### Table: band gap, electron affinity and ionisation energy of films that contain aluminium

This table gives calculated values of the band gap, electron affinity and ionisation energy for 11 films that contain aluminium. All calculations were carried out with SCAN in VASP 6.6.1. Structural relaxation was done beforehand, with PBE.

| crystal | crystal structure | film | band gap (eV) | electron affinity (eV) | ionisation energy (eV) |
|---|---|---|---|---|---|
| Al2Ga3As3P2(11-20) | R3m | 6.0 Å | 0.58 | 4.9 | 5.5 |
| Al2InAs3(010) | Imm2 | 18.7 Å | 1.07 | 4.3 | 5.3 |
| AlGa3O6(100) | – | 12 Å, Al at the surface | 2.89 | 4.2 | 7.1 |
| AlInSbAs(11-20) | R3m | 8.8 Å | 1.12 | 4.0 | 5.1 |
| AlCuS2(110) | I-42d | 9.4 Å | 1.72 | 4.0 | 5.7 |
| AlGa2P2N(010) | – | 7 Å, P at the surface | 2.03 | 3.8 | 5.8 |
| MgAlGaO4(11-20) | R3m | 6.3 Å | 2.95 | 3.5 | 6.5 |
| NaAlO2(010) | Pna2_1 | 7.1 Å | 3.47 | 2.5 | 6.0 |
| YAl3N4(100) | C2/m | 19.8 Å | 1.39 | 2.3 | 3.7 |
| YAlO3(11-20) | R-3c | 10.6 Å | 4.55 | 2.2 | 6.8 |
| ScAlN2(11-20) | P3m1 | 10.0 Å | 2.56 | 1.9 | 4.4 |

At the top of the range for ionisation energy is AlGa3O6(100), with 7.1 eV. At the bottom is YAl3N4(100), with 3.7 eV. The ionisation energy and the band gap broadly move together. A crystal with a higher ionisation energy will usually have a larger band gap, though not always. Compare Al2Ga3As3P2(11-20) with YAl3N4(100): Al2Ga3As3P2(11-20) has the higher ionisation energy (5.5 eV against 3.7 eV) but the smaller band gap (0.58 eV against 1.39 eV). Averaged over the 4 crystals that contain oxygen, the ionisation energy is 6.6 eV. The remaining crystals average 5.1 eV.